We report the calculated electron affinity, ionisation energy and surface energy of 13 films that contain bismuth. All values come from r2SCAN runs in the unnamed code.

```
crystal           crystal structure    film  electron affinity (eV)  ionisation energy (eV)  surface energy (J/m²)
AlBiO3(11-20)                   R3c   8.1 Å                   2.139                     5.5                  1.269
Sr2Ca2BiSbO(100)               I4mm   9.5 Å                   2.432                     2.7                  0.925
Bi2SeO6(110)                   Ccce   5.3 Å                   3.052                     6.6                  0.238
Li9Bi2Sb(001)                  Immm  21.0 Å                   3.063                     4.1                  0.555
MoBiF6(10-10)                   R-3   4.9 Å                   3.406                     5.4                  0.288
Ga4CdBi4S(010)                  R3m   4.4 Å                   3.618                     4.7                  0.302
ZrCoBi(110)            half-Heusler   6.6 Å                   3.932                     4.0                  1.602
Ba2FeBiO6(110)                Fm-3m   8.7 Å                   4.100                     5.1                  0.754
GaIn4Bi3As2(100)              I-4m2   4.6 Å                   4.143                     4.4                  0.318
Ga2BiSb(11-20)                  R3m   6.7 Å                   4.420                     4.5                  0.489
CdSiBi2(110)                  I-42d   6.9 Å                   4.441                     4.5                  0.375
Sr2ScBiO6(11-20)                R-3  11.6 Å                   4.548                     6.2                  1.215
MgBi2O6(100)               P4_2/mnm   4.9 Å                   6.978                     8.1                  1.162
```

The highest surface energy belongs to ZrCoBi(110) (1.602 J/m²), the lowest to Bi2SeO6(110) (0.238 J/m²). No consistent trend connects the surface energy with the electron affinity here. Crystals that contain gallium, 3 in number, average 0.370 J/m² in surface energy, while the rest average 0.838 J/m².